### Work function and maximum atomic spin moment of films that contain titanium, as calculated

Let's start with the table. It holds the work function and maximum atomic spin moment of 6 films that contain titanium, all computed with HSE06 in the unnamed plane-wave code. The crystal structures were relaxed beforehand with PBEsol, and these calculations start from those structures.

<table>
<tr><th>crystal</th><th>crystal structure</th><th>film</th><th>work function (eV)</th><th>max. spin moment of an atom (μB)</th></tr>
<tr><td>TiAlAg2(110)</td><td>–</td><td>8 Å, Ti at the surface</td><td>4.2</td><td>1.6</td></tr>
<tr><td>ZrTiCo(001)</td><td>–</td><td>10 Å, Zr at the surface</td><td>3.8</td><td>1.6</td></tr>
<tr><td>Ti8V4C3O3(110)</td><td>–</td><td>7 Å, V at the surface</td><td>3.0</td><td>1.8</td></tr>
<tr><td>Ti2Co3Pt15(111)</td><td>–</td><td>11 Å, Ti at the surface</td><td>5.3</td><td>2.5</td></tr>
<tr><td>Ti8Cr4C3O3(110)</td><td>–</td><td>7 Å, Cr at the surface</td><td>3.4</td><td>2.9</td></tr>
<tr><td>Ba2TiMnSe6(10-10)</td><td>P-3m1</td><td>18.0 Å</td><td>4.2</td><td>3.5</td></tr>
</table>

In this table there is no clear connection between the maximum atomic spin moment and the work function.